### Calculated maximum shift of a host atom and defect formation energy for a set of carbon interstitials in crystals that contain boron

Here are the calculated maximum shift of a host atom and defect formation energy for 9 carbon interstitials in crystals that contain boron, obtained with PBEsol in VASP.

```
crystal	crystal structure	defect	max. shift of a host atom (Å)	defect formation energy (eV)
NbB2	P6/mmm	C interstitial, cell of 25 atoms	0.190	6.22
VB2	P6/mmm	C interstitial, cell of 25 atoms	0.191	5.85
Fe3CoB4	Amm2	C interstitial, cell of 25 atoms	0.231	3.00
AlRe2B2	Cmmm	C interstitial, cell of 26 atoms	0.268	3.15
CoNiB2	Amm2	C interstitial, cell of 25 atoms	0.291	4.27
RuB2	Pmmn	C interstitial, cell of 25 atoms	0.294	5.16
BaB6	R-3m	C interstitial, +3% biaxial strain in the (111) plane, cell of 29 atoms	0.421	3.31
ScTaB4	Pmmm	C interstitial, cell of 25 atoms	0.492	5.71
RuReB4	P-6m2	C interstitial, cell of 25 atoms	0.849	5.47
```

The defect formation energy ranges from 3.00 eV for the C interstitial in Fe3CoB4 to 6.22 eV for the C interstitial in NbB2. For this set, the maximum shift of a host atom and the defect formation energy appear unrelated.